The table lists the Fermi velocity, density of states near the Fermi level and lattice parameter a of 12 crystals with the bcc structure, all calculated with rSCAN in VASP 6.6.1.

| crystal | mean Fermi velocity (×10⁵ m/s) | DOS within 0.2 eV of the Fermi level (states/eV per atom) | a (Å) |
|---|---|---|---|
| Ag | 14.4 | 0.3 | 3.26 |
| In | 16.0 | 0.4 | 3.76 |
| Li | 9.2 | 0.4 | 3.48 |
| Na | 11.1 | 0.5 | 4.25 |
| Mo | 8.4 | 0.6 | 3.15 |
| Sb | 14.8 | 0.6 | 3.77 |
| Bi | 13.9 | 0.6 | 3.97 |
| Fe | 4.4 | 0.8 | 2.86 |
| Pt | 7.2 | 0.9 | 3.14 |
| Ni | 3.7 | 1.1 | 2.76 |
| Ta | 6.2 | 1.3 | 3.30 |
| Nb | 5.7 | 1.5 | 3.32 |

The highest Fermi velocity belongs to In (16.0 ×10⁵ m/s) and the lowest to Ni (3.7 ×10⁵ m/s). On the whole, the density of states near the Fermi level is lower where the Fermi velocity is higher, although the rule is not strict. Not every pair fits, however. Compared with Li, Sb has the higher Fermi velocity, 14.8 ×10⁵ m/s against 9.2 ×10⁵ m/s, and still its density of states near the Fermi level of 0.6 states/eV per atom is higher than the 0.4 states/eV per atom of Li.